Using UPET 0.3.1 with PET-OMat-S, we obtained the maximum zone-centre phonon frequency without LO shift and minimum optical phonon frequency of 12 crystals that contain zinc, listed below.

| crystal | structure | max. phonon at Γ, no LO shift (cm⁻¹) | min. optical phonon at Γ (cm⁻¹) |
|---|---|---|---|
| MgZnF4 | I4_1/a | 485.3 | −106.2 |
| Zn2TeSe | P-6m2 | 161.3 | 17.1 |
| BaZn2Ga2 | P4/nmm | 161.2 | 48.4 |
| ZnPt3 | Cu3Au type | 183.1 | 91.1 |
| MgZnO2 | P-4m2 | 591.6 | 109.7 |
| Zn4AlGa7 | Amm2 | 219.3 | −29.4 |
| ZnTlPt2 | P4/mmm | 192.8 | 38.1 |
| LiZnBe2Al2 | Pm | 581.5 | −257.3 |
| Ac2ZnHg | Heusler | 80.5 | 58.6 |
| InGaZnO4 | R3m | 601.1 | 86.0 |
| ZnAg6Si | Pmm2 | 224.7 | 39.5 |
| Zr3Zn2Ag3 | Pmm2 | 199.4 | −51.7 |

In this set, the minimum optical phonon frequency spans −257.3 cm⁻¹ (LiZnBe2Al2) to 109.7 cm⁻¹ (MgZnO2). The maximum zone-centre phonon frequency without LO shift does not follow the minimum optical phonon frequency in any obvious way here.

In the phonon table, negative frequencies denote imaginary modes, which indicate that the structure is not stable in this form.